**Results for films that contain silicon: work function and surface energy**

For each of 15 films that contain silicon, the table lists the work function and surface energy. These are computed values, obtained with LDA as implemented in Quantum ESPRESSO.

| crystal | crystal structure | film | work function (eV) | surface energy (J/m²) |
|---|---|---|---|---|
| SiC(11-20) | R-3m | 4.6 Å | 4.515 | 2.62 |
| SiGe2C(11-20) | R3m | 5.3 Å | 4.689 | 0.91 |
| NiPtSi2(100) | Pmn2_1 | 6.9 Å | 5.100 | 1.97 |
| LaMgSi(110) | I4_1md | 7.7 Å | 3.579 | 1.09 |
| NiPdSi2(010) | Pmn2_1 | 5.3 Å | 5.122 | 2.08 |
| PtIrSi2(100) | Pmn2_1 | 5.3 Å | 5.120 | 2.23 |
| ZrSiS(100) | P4/nmm | 10.5 Å | 4.659 | 1.91 |
| TiSiGe(010) | Fdd2 | 8.6 Å | 4.089 | 2.09 |
| Ru5Si3(100) | Pbam | 5.2 Å | 4.670 | 2.90 |
| HfSi(001) | Pnma | 5.2 Å | 4.384 | 2.67 |
| TiTaSi2Ge2(110) | F222 | 8.4 Å | 4.446 | 2.45 |
| ZrTiSi2(010) | P2_1/m | 5.5 Å | 4.142 | 2.18 |
| La2NiSi3(11-20) | P-6m2 | 6.0 Å | 3.674 | 1.39 |
| CoNiSi2(010) | Pmn2_1 | 15.4 Å | 5.115 | 3.11 |
| WMo2Si6(001) | C222 | 19.6 Å | 4.450 | 2.28 |

In this table, the surface energy and the work function show no clear relation. NiPdSi2(010) and TiSiGe(010) have nearly the same surface energy (2.08 J/m² and 2.09 J/m²) but clearly different work function (5.122 eV and 4.089 eV). Of the crystals in the table, NiPdSi2(010) has the largest work function (5.122 eV) and LaMgSi(110) the smallest (3.579 eV).